## Table of volume per atom, density and band gap for crystals of space group P4/nmm

The table listed the volume per atom, density and band gap of 7 crystals of space group P4/nmm, calculated with BLYP in SIESTA.

| crystal | volume per atom (Å³) | density (g/cm³) | band gap (eV) |
|---|---|---|---|
| HfSiS | 17.7 | 7.5 | 0.0 |
| WO3 | 14.8 | 6.5 | 0.4 |
| ZrSiS | 18.2 | 4.6 | 0.0 |
| LiNiP | 14.4 | 3.7 | 0.0 |
| LiFeP | 14.0 | 3.7 | 0.0 |
| LiBeP | 13.5 | 1.9 | 1.4 |
| LiMgP | 19.8 | 1.7 | 1.8 |

The largest volume per atom was calculated for LiMgP, at 19.8 Å³, and the smallest volume per atom for LiBeP, at 13.5 Å³. Between the density and the volume per atom, the table revealed no consistent tendency. The density of each crystal followed from its mean atomic mass in u divided by its volume per atom in Å³, times 1.6605 for a result in g/cm³.